**Results for crystals of space group R3m: densities of states near the Fermi level**

My calculations with LAK in VASP 6.6.1 gave the densities of states near the Fermi level of the 8 crystals of space group R3m shown in the table. For the geometry of each crystal I used structures relaxed earlier with r2SCAN. I did not calculate the mean atomic mass, since it can be worked out from the chemical formula alone.

\begin{tabular}{lrr}
\hline
crystal & mean atomic mass (u) & DOS within 0.2 eV of the Fermi level (states/eV per atom) \\
\hline
TiWSiC & 68 & 0.69 \\
TiCrSiC & 35 & 0.89 \\
In2AsN & 80 & 0.09 \\
TiTaW5Mo & 155 & 0.60 \\
InAuTe2 & 142 & 0.20 \\
GaInAsN & 68 & 0.21 \\
Hg5Te4S & 155 & 0.05 \\
TiMoSiC & 46 & 0.71 \\
\hline
\end{tabular}

When I compared the density of states near the Fermi level with the mean atomic mass, a higher density of states near the Fermi level was most of the time linked to a lower mean atomic mass. For TiTaW5Mo and In2AsN, the relation is reversed. The density of states near the Fermi level of TiTaW5Mo is higher (0.60 states/eV per atom against 0.09 states/eV per atom), but its mean atomic mass is higher (155 u against 80 u).

These results do not show that each crystal can be made. Some of them exist only on paper.